**Table of maximum atomic spin moment and maximum gap near the Fermi level across point defects in crystals that contain selenium**

The following table gives calculated maximum atomic spin moment and maximum gap near the Fermi level for 11 point defects in crystals that contain selenium. The calculations used PBE0 and were carried out in VASP. Before these calculations, all structures had been relaxed with PBE.

| crystal | crystal structure | defect | max. spin moment of an atom (μB) | max. gap near the Fermi level (eV) |
|---|---|---|---|---|
| Hg2TeSe | P3m1 | Mn-doped, cell of 36 atoms | 4.4 | 1.1 |
| Zn3Cd3TeSe3S2 | P31m | Cd vacancy, cell of 35 atoms | 0.4 | 1.3 |
| NaCrSe2 | R-3m | Li interstitial, cell of 29 atoms | 3.4 | 1.1 |
| Pb6SeS5 | P-3m1 | 5.56% Cu | 0.0 | 1.1 |
| BeCdTeSe | P3m1 | Sb-doped, cell of 36 atoms | 0.2 | 1.5 |
| Zn2SeS | P3m1 | Zn vacancy (next to 1 S and 3 Se), cell of 35 atoms | 0.3 | 2.0 |
| Mg4Te2SeS | Pm | P-doped, cell of 32 atoms | 0.1 | 2.1 |
| NbTl3Se2S2 | Fmm2 | S-on-Tl antisite (6-fold site), cell of 32 atoms | 0.3 | 1.9 |
| Cd4TeSe2S | Pm | Cd vacancy (site 3 of 4), cell of 31 atoms | 0.0 | 1.3 |
| Mg2SeS | F-43m | P-doped, cell of 32 atoms | 0.3 | 2.4 |
| ZnCd2SeS2 | P3m1 | 12.5% As | 0.3 | 1.1 |

There is no clear connection here between maximum gap near the Fermi level and maximum atomic spin moment. For the 8 crystals that contain sulfur, the mean maximum gap near the Fermi level comes to 1.6 eV. For all others it comes to 1.2 eV.